This table covers 10 films with (110) faces that contain hydrogen. Listed are band gap, surface energy and electron affinity, calculated at the PBEsol level with GPAW.

| crystal | crystal structure | film | band gap (eV) | surface energy (J/m²) | electron affinity (eV) |
|---|---|---|---|---|---|
| Cs2PtH6(110) | Fm-3m | 6.3 Å | 3.9 | 0.16 | 1.1 |
| H4BrN(110) | P-43m | 14.0 Å | 3.8 | 0.19 | 1.8 |
| Na2HF(110) | P4/mmm | 7.0 Å | 3.8 | 0.24 | 0.7 |
| LiAlH4(110) | P-43m | 8.5 Å | 3.5 | 0.23 | 3.1 |
| Na4H3F(110) | P4/mmm | 9.5 Å | 3.4 | 0.24 | 0.8 |
| KHS(110) | Pmc2_1 | 4.1 Å | 3.0 | 0.06 | 1.3 |
| LiH(110) | rock salt | 9.8 Å | 2.7 | 0.80 | 1.4 |
| KH(110) | rock salt | 15.9 Å | 2.6 | 0.33 | 0.8 |
| Ba2PtH6(110) | Cmce | 8.2 Å | 2.0 | 0.56 | 1.8 |
| Ca3SnH2(110) | Cmcm | 20.7 Å | 0.2 | 0.89 | 2.7 |

Crystals with a higher surface energy mostly have a smaller band gap. The tendency does not hold for Na2HF(110) and KHS(110). With surface energy values of 0.24 J/m² and 0.06 J/m², the band gap of Na2HF(110) is larger: 3.8 eV against 3.0 eV. Band gap is largest for Cs2PtH6(110) (3.9 eV) and smallest for Ca3SnH2(110) (0.2 eV).